I computed minimum direct gaps for 13 crystals that contain oxygen with PBEsol, using VASP 6.6.1. The results are in the table. The mean atomic mass is not computed. I derived it from the formula.

| crystal | minimum direct gap (eV) | mean atomic mass (u) |
|---|---|---|
| ZrPb2O4 (I4/mmm) | 1.8 | 81 |
| AuReO4 (I4_1/a) | 0.8 | 75 |
| Lu2YBiO6 (P4/mmm) | 0.4 | 74 |
| TiSnPb2O6 (Fm-3m) | 2.6 | 68 |
| SrSnO2 (P4mm) | 1.4 | 60 |
| Sb2O3 (Fdd2) | 2.9 | 58 |
| SiGeAs2O (P2_1) | 0.9 | 53 |
| CaLa2SnO6 (P2_1/c) | 4.3 | 53 |
| LaAl2Ga5O12 (R3) | 2.7 | 37 |
| RbLi2CuO2 (I4mm) | 3.0 | 32 |
| Si4GeSnO12 (C2) | 3.8 | 28 |
| KScSiO4 (P6_3) | 4.4 | 25 |
| SiO2 (I4_1/amd) | 6.7 | 20 |

Of all entries, SiO2 has the largest minimum direct gap (6.7 eV) and Lu2YBiO6 the smallest (0.4 eV). A higher mean atomic mass tends to go with a smaller minimum direct gap, though not in every case. Compare TiSnPb2O6 and SiGeAs2O. The mean atomic mass of TiSnPb2O6 is higher (68 u against 53 u), but its minimum direct gap, 2.6 eV, is larger than that of SiGeAs2O, 0.9 eV. I also find ZrPb2O4 and Lu2YBiO6 out of line. With 81 u for ZrPb2O4 and 74 u for Lu2YBiO6, ZrPb2O4 has the higher mean atomic mass. Its minimum direct gap, 1.8 eV, is still larger than that of Lu2YBiO6, 0.4 eV. Mean minimum direct gap: 4.0 eV for the 4 crystals that contain silicon, 2.2 eV for the rest.